Here are 8 crystals that contain rhodium, each with its Debye temperature and volume per atom. None of these numbers is measured. They come from SevenNet-0 calculations that I ran in SevenNet.

| crystal | elastic Debye temperature (K) | volume per atom (Å³) |
|---|---|---|
| RhSb3 (Im-3) | 189.3 | 25.77 |
| LiLuRhSb (F-43m) | 191.9 | 17.83 |
| RhTe (NiAs type) | 195.2 | 20.51 |
| MnInNiRh (Pmmm) | 260.7 | 14.97 |
| Co2Rh3Ru7 (P-62m) | 282.9 | 13.63 |
| Nb6CoRh (P-4m2) | 306.6 | 16.95 |
| Fe2Ni5Rh (Pmmm) | 369.1 | 11.51 |
| Co3Rh (Cu3Au type) | 373.0 | 11.60 |

The volumes per atom range from 11.51 Å³ for Fe2Ni5Rh up to 25.77 Å³ for RhSb3. I see a general tendency for the Debye temperature to be lower when the volume per atom is larger. It is a tendency, not a law. The tendency does not hold for RhTe compared with LiLuRhSb. Although the volume per atom of RhTe is larger (20.51 Å³ against 17.83 Å³), its Debye temperature, 195.2 K, is higher than the 191.9 K of LiLuRhSb.